The following table gives the effective electron mass, band gap and volume per atom of 13 crystals of four elements, as calculated in VASP with mBEEF.

| crystal | electron mass (mₑ) | band gap (eV) | volume per atom (Å³) |
|---|---|---|---|
| Al4SeCN2 (I-42m) | 0.248 | 0.98 | 13.02 |
| Al2GaSbP2 (Imm2) | 0.209 | 1.24 | 23.05 |
| Sr2NiPtO6 (P-3m1) | 1.423 | 1.32 | 13.27 |
| Ca2NiPtO6 (P-3m1) | 1.277 | 1.43 | 12.37 |
| BaNa2SiTe4 (I-42m) | 0.429 | 1.78 | 35.98 |
| BeAg2GeS4 (I-4) | 0.263 | 2.11 | 19.88 |
| MgCu2SiS4 (I-42m) | 0.296 | 2.36 | 18.69 |
| SrCaTi2O6 (I-42m) | 0.813 | 2.59 | 11.67 |
| Si2Ge3SnN8 (Pm) | 0.321 | 2.70 | 12.27 |
| KNaNb2O6 (R3m) | 1.193 | 3.26 | 12.92 |
| TaNbGa2O8 (P2) | 1.134 | 3.75 | 10.66 |
| Lu2MgHfO6 (R3) | 0.524 | 5.53 | 12.39 |
| MgHfAl2O6 (R3) | 1.080 | 6.12 | 9.64 |

Of the crystals in the table, BaNa2SiTe4 has the largest volume per atom, at 35.98 Å³, and MgHfAl2O6 has the smallest, at 9.64 Å³. In most cases, a larger volume per atom goes together with a smaller band gap. Comparing BaNa2SiTe4 with Al4SeCN2 shows an exception. The volume per atom of BaNa2SiTe4 is larger (35.98 Å³ against 13.02 Å³), while its band gap is larger (1.78 eV against 0.98 eV). The same departure from the tendency is seen for MgCu2SiS4 relative to Ca2NiPtO6. MgCu2SiS4 has a larger volume per atom, 18.69 Å³ as opposed to 12.37 Å³. Its band gap is nevertheless larger, at 2.36 eV compared with 1.43 eV for Ca2NiPtO6. Although Al4SeCN2 and KNaNb2O6 share almost the same volume per atom (13.02 Å³ against 12.92 Å³), the band gap of Al4SeCN2 is 0.98 eV and that of KNaNb2O6 is 3.26 eV.